Calculations with PBEsol in VASP were carried out for 9 crystals of three elements. The table gives the resulting shear modulus and elastic constant C33.

| crystal | structure | shear modulus (GPa) | C33 (GPa) |
|---|---|---|---|
| Co3PtSi4 | R3 | 88.2 | 382 |
| Ga2PN | P3m1 | 56.8 | 254 |
| W3MoO12 | P4/mmm | 127.4 | 631 |
| K4HBr3 | P4/mmm | 8.4 | 36 |
| Al5As4P | R3m | 40.6 | 146 |
| LaGa2N3 | P-3m1 | 37.4 | 345 |
| Nb2SiS | P6_3/mmc | 71.5 | 256 |
| PdPtSe2 | P-3m1 | 9.8 | 202 |
| CdHgS2 | P6_3mc | 16.5 | 95 |

- There is a general tendency for the elastic constant C33 to be higher in crystals whose shear modulus is higher.
- The tendency does not hold for Ga2PN and LaGa2N3. Although the shear modulus of Ga2PN is higher (56.8 GPa, compared with 37.4 GPa), its elastic constant C33 of 254 GPa is lower than the 345 GPa of LaGa2N3.
- The shear modulus ranges from 8.4 GPa for K4HBr3 to 127.4 GPa for W3MoO12.